**Calculated Fermi velocity and net spin moment per atom for crystals that contain iron**

So what's in the table: 9 crystals that contain iron, with Fermi velocity and net spin moment per atom for each, worked out using TM in VASP.

\begin{tabular}{lrrr}
\hline
crystal & structure & mean Fermi velocity (×10⁵ m/s) & net moment per atom (μB) \\
\hline
FeCo & CsCl type & 4.29 & 2.3 \\
AlFe3 & Fm-3m & 2.58 & 1.5 \\
Fe2PtSn & F-43m & 5.73 & 1.4 \\
Fe2CoSn & F-43m & 3.24 & 1.3 \\
Fe2IrSn & F-43m & 4.00 & 1.3 \\
Fe2RuSn & F-43m & 3.21 & 1.3 \\
Fe2NiSn & F-43m & 4.61 & 1.3 \\
FePd3 & Cu3Au type & 3.28 & 1.1 \\
MnFe & R-3m & 3.82 & 0.7 \\
\hline
\end{tabular}

The range of Fermi velocity runs from 2.58 ×10⁵ m/s for AlFe3 up to 5.73 ×10⁵ m/s for Fe2PtSn. Between Fermi velocity and net spin moment per atom there's no clear relation in this table.